Below are the densities of states near the Fermi level for 9 crystals that contain palladium, calculated with PBE as implemented in FLEUR MaX-R8.1. Unlike the other columns, the mean atomic mass is simply worked out from the formula.

```
crystal	structure	DOS within 0.2 eV of the Fermi level (states/eV per atom)	mean atomic mass (u)
YPd2Si2	I4/mmm	0.5	71.6
LiPdSi2	Cmcm	0.4	42.4
Al3Pd2	P-3m1	0.2	58.8
PdReAs	P31m	0.9	122.5
MgPd3	Cmmm	0.7	85.9
Co2PdPt	P4/mmm	1.2	104.8
FeCoNiPd	Pmmm	0.7	70.0
Cu3Pd	Cu3Au type	0.4	74.3
ZrPdSi2	P4/mmm	0.5	63.5
```

There is a general tendency for the mean atomic mass to be higher where the density of states near the Fermi level is higher, with some exceptions. The trend breaks for FeCoNiPd relative to Cu3Pd, where a higher density of states near the Fermi level (0.7 states/eV per atom rather than 0.4 states/eV per atom) comes with a mean atomic mass that is lower, namely 70.0 u rather than 74.3 u. Of all the entries, Co2PdPt shows the highest density of states near the Fermi level (1.2 states/eV per atom) and Al3Pd2 the lowest (0.2 states/eV per atom).